# Minimum direct gap, elastic constant C11 and bulk modulus for a set of crystals of space group R-3m

We calculated minimum direct gap, elastic constant C11 and bulk modulus for 9 crystals of space group R-3m with PBEsol. VASP was used for all runs. The results are listed below.

```
crystal      minimum direct gap (eV)  C11 (GPa)  bulk modulus (GPa)
MgCdSe2                          0.8        118                68.2
SrMgTe2                          2.0         69                42.2
RbICl2                           2.4         19                11.7
LuTlTe2                          1.3         65                37.0
KICl2                            2.4         18                11.3
SrPbSe2                          1.4         83                49.3
Cs2Cd2Br3F3                      0.7         72                40.7
ZrPbN2                           1.1        313               160.2
LiInSe2                          1.0        103                45.0
```

Splitting the table, the 3 crystals that contain selenium average 1.1 eV in minimum direct gap. The others average 1.6 eV. The elastic constant C11 and the minimum direct gap tend to move in opposite directions in this table. ZrPbN2 and Cs2Cd2Br3F3 go against this tendency. ZrPbN2 has the higher elastic constant C11 of the two (313 GPa against 72 GPa). Yet its minimum direct gap is larger: 1.1 eV against 0.7 eV.